Calculations with GLLB-SC, performed in GPAW, provide the band gaps of the 9 crystals that contain lead tabulated below. Structural relaxation had been performed separately, with PBEsol, before the values reported here were computed. Unlike the other columns, the mean atomic mass is derived from the formula alone and not from the calculations.

| crystal | mean atomic mass (u) | band gap (eV) |
|---|---|---|
| HfAl2PbO6 (R32) | 53.6 | 4.19 |
| SrZr2PbO6 (I-42m) | 57.3 | 5.84 |
| BaZr3Pb2O9 (Amm2) | 64.6 | 5.77 |
| Ba2PbO4 (I4/mmm) | 78.0 | 2.67 |
| TaPb2BiO6 (C2/m) | 90.0 | 3.60 |
| CdPbS2 (Pmn2_1) | 95.9 | 1.92 |
| CsNaPb2Br6 (P4/mmm) | 105.0 | 2.75 |
| CdPbSeS (R3m) | 107.7 | 1.18 |
| Pb3SeS2 (Immm) | 127.4 | 0.86 |

The band gap and the mean atomic mass show a broad tendency to run in opposite directions. Crystals with a larger band gap mostly have a lower mean atomic mass. Against this tendency, SrZr2PbO6 has a larger band gap than HfAl2PbO6 (5.84 eV and 4.19 eV) but a higher mean atomic mass (57.3 u and 53.6 u). Of all crystals listed, SrZr2PbO6 shows the largest band gap (5.84 eV). At the other end of the range stands Pb3SeS2, with 0.86 eV. For the rest of the table the mean band gap is 4.14 eV, whereas for the 3 crystals that contain sulfur it is 1.32 eV.